Worked example on crystals that contain aluminium: density of states near the Fermi level and volume per atom

The table below listed the density of states near the Fermi level and volume per atom of 9 crystals that contain aluminium, all calculated with AM05 in SIESTA.

```
crystal,structure,DOS within 0.2 eV of the Fermi level (states/eV per atom),volume per atom (Å³)
AlCoRh,P3m1,0.888,12.522
AlMo3,Fm-3m,0.815,15.062
AlNi,CsCl type,0.416,11.720
AlNi,R-3m,0.409,12.176
ScAl,CsCl type,0.402,18.884
Al4Ni3Ru,P4/mmm,0.372,12.135
Al3Ag,I4/mmm,0.334,16.331
LaAl3Cu,I4mm,0.274,19.172
Al2GaAsN4,I-42m,0.112,12.007
```

At one end of the range stood AlCoRh, with a density of states near the Fermi level of 0.888 states/eV per atom, the highest density of states near the Fermi level in the table. At the other end stood Al2GaAsN4, with 0.112 states/eV per atom. We found no clear connection between density of states near the Fermi level and volume per atom among these crystals. Although their densities of states near the Fermi level were close (0.409 states/eV per atom for AlNi (R-3m), 0.402 states/eV per atom for ScAl), the volumes per atom differed clearly: 12.176 Å³ against 18.884 Å³.